Results for crystals of space group R-3 that contain oxygen (volume per atom and density)

For this table I ran UPET 0.3.1 with PET-OMAD-S on 9 crystals of space group R-3 that contain oxygen and took their volume per atom and density from the output.

```
crystal    volume per atom (Å³)  density (g/cm³)
ZnGeO3                     9.91            6.231
AgSbO3                    13.70            6.729
Li6TeO6                   10.15            3.337
InTlB2O6                  11.00            6.593
ZrSn3O8                   11.27            7.067
ZnSiO3                     9.01            5.215
Mg6WTeO12                 11.16            4.831
ZnSnO3                    11.41            6.754
Lu2ScAlO6                 11.46            7.505
```

Lu2ScAlO6 comes out on top in density at 7.505 g/cm³, while Li6TeO6 sits at the bottom with 3.337 g/cm³. I see a general trend: a higher density usually comes with a larger volume per atom. ZnGeO3 and Mg6WTeO12 don't fit the trend. Although ZnGeO3 has the higher density (6.231 g/cm³ versus 4.831 g/cm³), its volume per atom is smaller: 9.91 Å³ against 11.16 Å³. For reference, density equals the mean atomic mass (in u) divided by the volume per atom (in Å³), multiplied by 1.6605 for g/cm³. The series ZnSiO3 5.215 g/cm³, ZnGeO3 6.231 g/cm³, ZnSnO3 6.754 g/cm³ shows the density growing steadily as the element moves down the group.